The following table holds results for 14 films that contain hafnium, namely their mean nearest-neighbour distance and surface energy. These were computed with PET-MAD-S 1.6 in UPET.

| crystal | crystal structure | film | mean nearest-neighbour distance (Å) | surface energy (J/m²) |
|---|---|---|---|---|
| Zr2Hf2CuAu(100) | C2/m | 5.6 Å | 2.811 | 2.553 |
| HfMoSi(001) | Pnma | 8.1 Å | 2.565 | 2.690 |
| HfTiN(010) | Cmmm | 3.7 Å | 2.110 | 2.669 |
| HfRe2(10-10) | P6_3/mmc | 4.5 Å | 2.632 | 3.200 |
| HfNbAl6(010) | C2/m | 9.7 Å | 2.683 | 1.993 |
| HfCu(110) | CsCl type | 4.5 Å | 2.644 | 1.848 |
| HfTi2CN2(010) | Immm | 6.6 Å | 2.128 | 1.585 |
| HfSiC2(11-20) | R3m | 4.9 Å | 1.911 | 1.870 |
| HfTa3(010) | Cmmm | 7.1 Å | 2.828 | 2.252 |
| HfMoP2(010) | Imm2 | 6.8 Å | 2.480 | 2.300 |
| ZrHfMo2C4(010) | C2/m | 4.7 Å | 2.133 | 3.177 |
| HfSi(100) | Pnma | 13.7 Å | 2.544 | 2.749 |
| Hf4CuAg(100) | C2/m | 5.7 Å | 2.807 | 2.809 |
| Hf4CdPd(100) | C2/m | 5.9 Å | 2.869 | 2.855 |

The values in the table do not show any clear tendency linking the mean nearest-neighbour distance with the surface energy. Although HfTi2CN2(010) and ZrHfMo2C4(010) are close in mean nearest-neighbour distance (2.128 Å and 2.133 Å), their surface energy is clearly not the same, at 1.585 J/m² for HfTi2CN2(010) and 3.177 J/m² for ZrHfMo2C4(010).